The defect formation energy and maximum shift of a host atom of some point defects in crystals that contain tungsten

We calculated the defect formation energy and maximum shift of a host atom of 7 point defects in crystals that contain tungsten with PET-OMat-S. The calculations were run in UPET 0.3.1. The results are in the table.

\begin{tabular}{lrrrr}
\hline
crystal & crystal structure & defect & defect formation energy (eV) & max. shift of a host atom (Å) \\
\hline
TiW7 & P2/m & Ti-on-W antisite (site 2 of 4), cell of 32 atoms & 0.00 & 0.02 \\
WS2 & – & W-on-S antisite, sheet, cell of 36 atoms & 8.66 & 0.07 \\
WSiGe & I4mm & Ge-on-W antisite, cell of 27 atoms & 3.67 & 0.09 \\
WMo3N4 & P-6m2 & H interstitial, cell of 33 atoms & 1.73 & 0.10 \\
Hf2Nb3WN6 & P3m1 & W vacancy, cell of 47 atoms & -1.00 & 0.10 \\
W2MoSi6 & C222 & Si vacancy (next to 1 Mo, 5 Si and 4 W), cell of 35 atoms & 0.67 & 0.16 \\
TaWSi2C4 & P3m1 & Cu interstitial, cell of 33 atoms & 1.75 & 0.23 \\
\hline
\end{tabular}

The Cu interstitial in TaWSi2C4 has the largest maximum shift of a host atom in the table, at 0.23 Å. The Ti-on-W antisite in TiW7 has the smallest maximum shift of a host atom, at 0.02 Å. The defect formation energy does not tell us much about the maximum shift of a host atom in this table. There is no clear pattern. 3 crystals in the table contain silicon. Their mean maximum shift of a host atom is 0.16 Å. The other crystals have a mean maximum shift of a host atom of 0.07 Å.

All defects here are neutral. The energies assume that atoms are exchanged with the pure elements.